## Films with (001) faces: calculated band gap and ionisation energy

Listed below are 19 films with (001) faces together with their band gap and ionisation energy. These quantities were computed at the HSE06@PBE level, and GPAW was used for all calculations. Prior to these calculations, all structures were relaxed at the PBE level.

| crystal | crystal structure | film | band gap (eV) | ionisation energy (eV) |
|---|---|---|---|---|
| KF(001) | – | 14 Å, K at the surface | 7.1 | 7.787 |
| RbF(001) | rock salt | 11.5 Å | 6.7 | 7.431 |
| SiO2(001) | rutile | 5.4 Å | 6.1 | 9.265 |
| ZrO2(001) | I4_1/amd | 5.4 Å | 5.5 | 7.125 |
| LuTaO4(001) | P2/c | 5.2 Å | 5.0 | 8.045 |
| HfSiO4(001) | P2_1/c | 7.5 Å | 4.9 | 7.072 |
| MgH2(001) | rutile | 9.0 Å | 4.5 | 6.233 |
| Ba2HfO4(001) | I4/mmm | 13.6 Å | 4.0 | 4.880 |
| CsGaS2(001) | C2/c | 11.0 Å | 3.7 | 5.999 |
| GeO2(001) | P4_12_12 | 11.0 Å | 3.7 | 9.501 |
| Na3AsS4(001) | P-42_1c | 7.2 Å | 3.3 | 6.988 |
| Na4SnS4(001) | P-42_1c | 3.5 Å | 3.1 | 6.391 |
| BaS(001) | rock salt | 9.6 Å | 3.1 | 4.901 |
| NaBiO2(001) | C2/c | 9.6 Å | 3.0 | 5.417 |
| KSbS2(001) | C2/c | 14.8 Å | 2.1 | 5.212 |
| SnS2(001) | Fd-3m | 7.9 Å | 1.8 | 6.651 |
| Si(001) | diamond | 15.0 Å, H-capped | 1.6 | 5.256 |
| PbS(001) | rock salt | 9.0 Å | 1.5 | 4.869 |
| PbSe(001) | rock salt | 9.3 Å | 1.2 | 4.821 |

The ionisation energy ranges from 4.821 eV for PbSe(001) to 9.501 eV for GeO2(001). A higher ionisation energy is generally accompanied by a larger band gap, although the trend is not strict. This tendency does not hold for SnS2(001) and Ba2HfO4(001). Although SnS2(001) has the higher ionisation energy of the two (6.651 eV against 4.880 eV), its band gap, 1.8 eV, is smaller than that of Ba2HfO4(001), 4.0 eV. The trend is not followed by GeO2(001) and ZrO2(001) either. With 9.501 eV, GeO2(001) has the higher ionisation energy of the two (compared with 7.125 eV for ZrO2(001)), but its band gap of 3.7 eV is smaller than that of ZrO2(001), 5.5 eV.